# Calculated change in volume per atom, distance to the site's neighbours and density of states near the Fermi level of point defects in crystals that contain tungsten

The table below lists the change in volume per atom, distance to the site's neighbours and density of states near the Fermi level of 6 point defects in crystals that contain tungsten. All values were calculated with r2SCAN in the unnamed plane-wave code.

<table>
<tr><th>crystal</th><th>crystal structure</th><th>defect</th><th>change in volume (%)</th><th>mean distance to neighbours (Å)</th><th>DOS within 0.4 eV of the Fermi level (states/eV per atom)</th></tr>
<tr><td>WSi2</td><td>I4/mmm</td><td>Ce-doped, cell of 27 atoms</td><td>5.17</td><td>2.76</td><td>0.294</td></tr>
<tr><td>WMo</td><td>CsCl type</td><td>12.5% Pb</td><td>2.63</td><td>2.83</td><td>0.510</td></tr>
<tr><td>WMoSi2Ge2</td><td>Amm2</td><td>Zr-doped, cell of 36 atoms</td><td>1.71</td><td>2.72</td><td>0.225</td></tr>
<tr><td>W</td><td>bcc</td><td>Bi-doped, cell of 32 atoms</td><td>1.16</td><td>2.84</td><td>0.446</td></tr>
<tr><td>Ta2NbW5</td><td>P2/m</td><td>12.5% Hf</td><td>0.50</td><td>2.83</td><td>0.592</td></tr>
<tr><td>WP2</td><td>Cmc2_1</td><td>12.5% C</td><td>−4.71</td><td>1.86</td><td>0.232</td></tr>
</table>

- When the crystals are compared in pairs, the one with the larger distance to the site's neighbours usually also has the higher density of states near the Fermi level.
- Not all crystals follow the trend, as Bi-doped W and Ta2NbW5 with 12.5% Hf show. The distance to the site's neighbours is larger for Bi-doped W (2.84 Å versus 2.83 Å), but the density of states near the Fermi level of Bi-doped W, 0.446 states/eV per atom, is lower than that of Ta2NbW5 with 12.5% Hf, 0.592 states/eV per atom.
- The density of states near the Fermi level ranges from 0.225 states/eV per atom for Zr-doped WMoSi2Ge2 to 0.592 states/eV per atom for Ta2NbW5 with 12.5% Hf.